# Work function, net spin moment per atom and mean nearest-neighbour distance of films with (0001) faces

The table holds calculated work function, net spin moment per atom and mean nearest-neighbour distance. It covers 17 films with (0001) faces. The calculations used PBEsol in VASP.

| crystal | crystal structure | film | work function (eV) | net moment per atom (μB) | mean nearest-neighbour distance (Å) |
|---|---|---|---|---|---|
| Al2CoCu2(0001) | – | 10 Å, Co at the surface | 4.39 | 0.3 | 2.36 |
| Co(0001) | – | 10 Å, Co at the surface | 5.10 | 1.6 | 2.40 |
| CoNi2(0001) | – | 12 Å, Co at the surface | 5.28 | 1.0 | 2.42 |
| CoIr(0001) | – | 8 Å, Ir at the surface | 5.53 | 0.9 | 2.43 |
| FeCo(0001) | – | 8 Å, Fe at the surface | 5.11 | 2.0 | 2.44 |
| Ni2Au(0001) | – | 12 Å, Au at the surface | 5.10 | 0.4 | 2.44 |
| Ni3Au2(0001) | – | 10 Å, Au at the surface | 5.08 | 0.3 | 2.44 |
| Ni3Cu2(0001) | – | 10 Å, Cu at the surface | 5.07 | 0.3 | 2.45 |
| CoNiRu(0001) | – | 12 Å, Ru at the surface | 5.31 | 0.6 | 2.45 |
| FeCo2(0001) | P-3m1 | 18.2 Å | 5.16 | 1.9 | 2.45 |
| VSi2(0001) | – | 8 Å, V at the surface | 4.20 | 0.2 | 2.47 |
| TaAl2Cu2(0001) | – | 10 Å, Ta at the surface | 3.79 | 0.2 | 2.48 |
| Fe3Sn(0001) | P6_3/mmc | 6.4 Å | 4.67 | 1.7 | 2.48 |
| Ti6AlPb(0001) | – | 10 Å, Al at the surface | 4.33 | 0.3 | 2.75 |
| HfTi6In(0001) | – | 9 Å, In at the surface | 4.39 | 0.2 | 2.76 |
| CrWSn4(0001) | – | 10 Å, W at the surface | 4.34 | 0.5 | 2.77 |
| Zr3Ti2(0001) | – | 13 Å, Ti at the surface | 3.98 | 0.3 | 2.94 |

For the 3 crystals that contain iron, the net spin moment per atom averages 1.9 μB. The remaining crystals average 0.5 μB. There is a positive tendency. Where the net spin moment per atom is larger, the work function is mostly larger too. Compare FeCo(0001) and CoIr(0001). The net spin moment per atom of FeCo(0001) is larger: 2.0 μB against 0.9 μB. But its work function is smaller: 5.11 eV against 5.53 eV.